## Films with (010) faces: ionisation energy, electron affinity and band gap

We calculate the ionisation energy, electron affinity and band gap of 10 films with (010) faces with r2SCAN+rVV10, using VASP 6.6.1, and collect the results in the table below. All crystal structures are relaxed beforehand with r2SCAN.

```
crystal         crystal structure             film  ionisation energy (eV)  electron affinity (eV)  band gap (eV)
SnSiO4(010)              P2_12_12            9.8 Å                   7.398                   4.928          2.470
Si5Sn(010)                   Imm2  5.9 Å, H-capped                   4.468                   3.153          1.315
KClO3(010)                 P2_1/m           11.2 Å                   7.022                   1.289          5.733
GaIn2Sb3(010)                Imm2           20.3 Å                   4.635                   4.197          0.438
ZrGeO4(010)                P2_1/c            4.7 Å                   7.821                   4.371          3.450
ZrO2(010)                  P2_1/c           10.4 Å                   3.763                   1.337          2.426
LiHC2O2(010)                  P-1           14.1 Å                   6.608                   3.212          3.397
TiGeO4(010)                  Cmmm           12.9 Å                   8.134                   6.432          1.702
BaAg2SnS4(010)               I222            3.6 Å                   6.041                   3.674          2.367
YScInN3(010)                 Imm2            7.0 Å                   4.010                   2.426          1.584
```

The ionisation energy and the electron affinity follow a common tendency, with a higher ionisation energy generally going with a larger electron affinity. KClO3(010) departs from this trend: its ionisation energy is higher than that of Si5Sn(010) (7.022 eV against 4.468 eV), yet its electron affinity is smaller (1.289 eV against 3.153 eV). The comparison of LiHC2O2(010) with GaIn2Sb3(010) yields another exception. Here LiHC2O2(010) shows the higher ionisation energy, 6.608 eV against 4.635 eV, and nonetheless its electron affinity is smaller, 3.212 eV against 4.197 eV. With 6.432 eV, TiGeO4(010) tops the table in electron affinity, and KClO3(010) comes last with 1.289 eV.